Calculations with PBEsol in Quantum ESPRESSO give the mean nearest-neighbour distance and Debye temperature of the 12 crystals of two elements shown in the table. The mean atomic mass follows directly from the composition and is not a result of the calculations.

| crystal | structure | mean nearest-neighbour distance (Å) | elastic Debye temperature (K) | mean atomic mass (u) |
|---|---|---|---|---|
| NbN | I4_1md | 2.205 | 818.21 | 53.5 |
| VCr3 | Fm-3m | 2.463 | 561.25 | 51.7 |
| WSi2 | P6_222 | 2.560 | 554.91 | 80.0 |
| Li3As | P6_3/mmc | 2.529 | 460.46 | 23.9 |
| AlRu | P2_13 | 2.447 | 459.54 | 64.0 |
| ZnNi | P4/mmm | 2.479 | 423.13 | 62.0 |
| LaCl3 | P6_3/m | 2.918 | 244.79 | 61.3 |
| PtS | P4_2/mmc | 2.304 | 231.76 | 113.6 |
| RbCl | CsCl type | 3.362 | 197.26 | 60.5 |
| PdTe | NiAs type | 2.792 | 197.10 | 117.0 |
| RbNa2 | P-3m1 | 3.933 | 87.96 | 43.8 |
| Ga2Hg | antifluorite | 2.764 | 70.77 | 113.3 |

- A higher Debye temperature tends to go with a smaller mean nearest-neighbour distance.
- WSi2 departs from this: its Debye temperature is higher than that of PtS (554.91 K against 231.76 K), yet its mean nearest-neighbour distance is larger (2.560 Å against 2.304 Å).
- Among these crystals the Debye temperature is highest for NbN (818.21 K) and lowest for Ga2Hg (70.77 K).